We ran PBEsol in VASP on 14 indium-doped crystals. What came out is the distance to the site's neighbours and maximum gap near the Fermi level you see in the table.

| crystal | crystal structure | defect | mean distance to neighbours (Å) | max. gap near the Fermi level (eV) |
|---|---|---|---|---|
| ZnCdTe2 | P3m1 | In-doped, cell of 32 atoms | 2.8727 | 0.6 |
| SiGeO4 | Cmmm | In-doped, −2.25% biaxial strain in the (001) plane, cell of 24 atoms | 2.0219 | 3.4 |
| MgZnO2 | Cm | In-doped, cell of 24 atoms | 2.1109 | 1.0 |
| AlGa2P3 | P3m1 | In-doped, cell of 48 atoms | 2.4938 | 1.4 |
| Mg3ZnSe4 | Cmmm | In-doped, cell of 32 atoms | 2.7633 | 0.4 |
| MgTiO3 | R3c | In-doped, cell of 40 atoms | 2.0805 | 3.2 |
| TiSn3SeS7 | Cm | In-doped, cell of 24 atoms | 2.6228 | 0.3 |
| Mg3ZnO4 | Pmm2 | In-doped, +0.75% biaxial strain in the (010) plane, cell of 32 atoms | 2.1474 | 1.5 |
| AlSb | zinc blende | In-doped, cell of 32 atoms | 2.7960 | 1.1 |
| Ba2HfPbO6 | P4/mmm | In-doped, cell of 40 atoms | 2.1430 | 1.5 |
| ZnTe | wurtzite | In-doped, cell of 36 atoms | 2.8658 | 1.0 |
| Y2AlGaO6 | R3 | In-doped, cell of 40 atoms | 2.2255 | 3.6 |
| TiO2 | P4_2/mnm | In-doped, cell of 24 atoms | 2.1279 | 2.0 |
| Ge2SiN4 | I-42d | In-doped, cell of 28 atoms | 2.0770 | 2.1 |

For the distance to the site's neighbours, the two ends are In-doped ZnCdTe2 at 2.8727 Å and In-doped SiGeO4 at 2.0219 Å. The maximum gap near the Fermi level and the distance to the site's neighbours mostly pull in opposite directions. The crystals with the larger maximum gap near the Fermi level tend to have the smaller distance to the site's neighbours. But look at In-doped Y2AlGaO6 and In-doped MgZnO2. In-doped Y2AlGaO6 has the larger maximum gap near the Fermi level, 3.6 eV against 1.0 eV. Yet its distance to the site's neighbours is larger: 2.2255 Å against 2.1109 Å. Split the table. The 7 crystals that contain oxygen have a mean distance to the site's neighbours of 2.1224 Å. The others have 2.6416 Å.